### Results for crystals of space group C2/m: volume per atom and minimum direct gap

Calculations with PBE+D3(BJ), carried out in VASP 6.6.1, provided the volume per atom and minimum direct gap of the 8 crystals of space group C2/m given in the table. The mean atomic mass is not a calculated quantity. It follows directly from the chemical formula.

```
crystal	mean atomic mass (u)	volume per atom (Å³)	minimum direct gap (eV)
ZnCdBr4	82.90	27.097	3.0
SrPbI2Br2	118.07	40.813	2.9
CdHgI4	136.77	35.915	1.2
AgSbCl4	61.91	26.814	1.6
Ca2ZnCl6	39.80	25.238	4.4
MgCdS10	38.11	22.129	0.9
AlAgCl4	46.11	22.452	3.2
BiSbTeSe2	123.26	28.958	0.3
```

Where the volume per atom is larger, the mean atomic mass is mostly higher too. One deviation from the trend is found when SrPbI2Br2 is compared with CdHgI4: with a larger volume per atom (40.813 Å³ against 35.915 Å³), SrPbI2Br2 nevertheless has a mean atomic mass that is lower (118.07 u against 136.77 u).

The largest volume per atom in the table is found for SrPbI2Br2, at 40.813 Å³, and the smallest for MgCdS10, at 22.129 Å³. When the crystals are divided according to whether they contain chlorine, the mean volume per atom is 24.835 Å³ for the 3 that do and 30.982 Å³ for those that do not.